## Tabulated formation energy, lattice parameter a and maximum atomic spin moment of crystals of space group Fm-3m that contain oxygen

For 7 crystals of space group Fm-3m that contain oxygen, the formation energy, lattice parameter a and maximum atomic spin moment were calculated with r2SCAN in VASP. The values are collected in the following table.

| crystal | formation energy (eV/atom) | a (Å) | max. spin moment of an atom (μB) |
|---|---|---|---|
| Sr2CrPbO6 | -2.21 | 8.0543 | 2.08 |
| Ba2RuSnO6 | -2.24 | 8.1623 | 1.51 |
| Sr2CrSnO6 | -2.54 | 7.8983 | 2.09 |
| Sr2CrGeO6 | -2.57 | 7.6456 | 2.12 |
| Sr2MnWO6 | -2.79 | 8.0500 | 4.45 |
| Ba2ScRuO6 | -2.81 | 8.1521 | 2.00 |
| La2MnNiO6 | -2.86 | 7.6970 | 3.00 |

Among these crystals, Sr2MnWO6 has the largest maximum atomic spin moment, at 4.45 μB, and Ba2RuSnO6 the smallest, at 1.51 μB. In general, a larger lattice parameter a goes with a smaller maximum atomic spin moment, although the trend is not strict. Sr2MnWO6 and Sr2CrGeO6 run against this tendency. Sr2MnWO6 has the larger lattice parameter a of the two (8.0500 Å and 7.6456 Å), while its maximum atomic spin moment is larger (4.45 μB and 2.12 μB). With a lattice parameter a of 8.0543 Å for Sr2CrPbO6 and 8.0500 Å for Sr2MnWO6, the two crystals are almost equal in this respect. Their maximum atomic spin moment, however, is 2.08 μB and 4.45 μB. In the series Sr2CrGeO6 2.12 μB, Sr2CrSnO6 2.09 μB, Sr2CrPbO6 2.08 μB, one element is replaced by the next heavier member of its group, and the maximum atomic spin moment falls at each step.